Density, minimum direct gap, volume per atom and formation energy across crystals that contain titanium

For 8 crystals that contain titanium, density, minimum direct gap, volume per atom and formation energy were calculated with r2SCAN in VASP and are tabulated below.

```
crystal            structure  density (g/cm³)  minimum direct gap (eV)  volume per atom (Å³)  formation energy (eV/atom)
Ba3ZrTi2O9              Pmm2              6.0                     2.98                13.681                       −3.51
SrCaTi2O6               Imm2              4.6                     2.64                11.635                       −3.48
BaSrTi2O6               I4mm              5.6                     2.25                12.459                       −3.47
TiO2                I4_1/amd              3.9                     2.82                11.470                       −3.37
NaLaTi2O6              I-42m              5.1                     2.51                11.528                       −3.37
MgTiAl2O6             P4/mmm              4.0                     1.10                 9.260                       −2.66
TiSnO3      cubic perovskite              5.9                     1.32                12.002                       −2.39
SrTiBi2O6                R32              6.6                     0.93                16.371                       −2.05
```

Density and volume per atom tend to increase together across the table. One departure: NaLaTi2O6 exceeds SrCaTi2O6 in density (5.1 g/cm³ against 4.6 g/cm³), while its volume per atom of 11.528 Å³ is smaller than the 11.635 Å³ of SrCaTi2O6. Density is the mean atomic mass divided by the volume per atom. With mass in u and volume in Å³, multiplying by 1.6605 gives g/cm³. The 3 crystals that contain strontium have a mean volume per atom of 13.488 Å³, against 11.588 Å³ for the rest.